## Computed longitudinal speed of sound and mean nearest-neighbour distance for crystals of space group P4/mmm

We tabulate the longitudinal speed of sound and mean nearest-neighbour distance for 6 crystals of space group P4/mmm. Every entry was calculated. The method is LDA, and the program is Quantum ESPRESSO.

| crystal | longitudinal speed of sound (km/s) | mean nearest-neighbour distance (Å) |
|---|---|---|
| MgCdO2 | 6.498 | 2.2376 |
| TiAlN2 | 10.733 | 2.0473 |
| Ta2PtW | 4.553 | 2.7593 |
| SrCaO2 | 6.866 | 2.4523 |
| Hf2CN | 6.472 | 2.2597 |
| NaAgCl2 | 4.064 | 2.6932 |

The longitudinal speed of sound mostly falls as the mean nearest-neighbour distance grows. A few crystals may break this pattern. Compare Ta2PtW with NaAgCl2. The mean nearest-neighbour distance is larger for Ta2PtW, at 2.7593 Å against 2.6932 Å. The longitudinal speed of sound of Ta2PtW, 4.553 km/s, is nevertheless higher than that of NaAgCl2, 4.064 km/s. Of all crystals here, Ta2PtW has the largest mean nearest-neighbour distance. Its value is 2.7593 Å. The smallest mean nearest-neighbour distance is that of TiAlN2, at 2.0473 Å.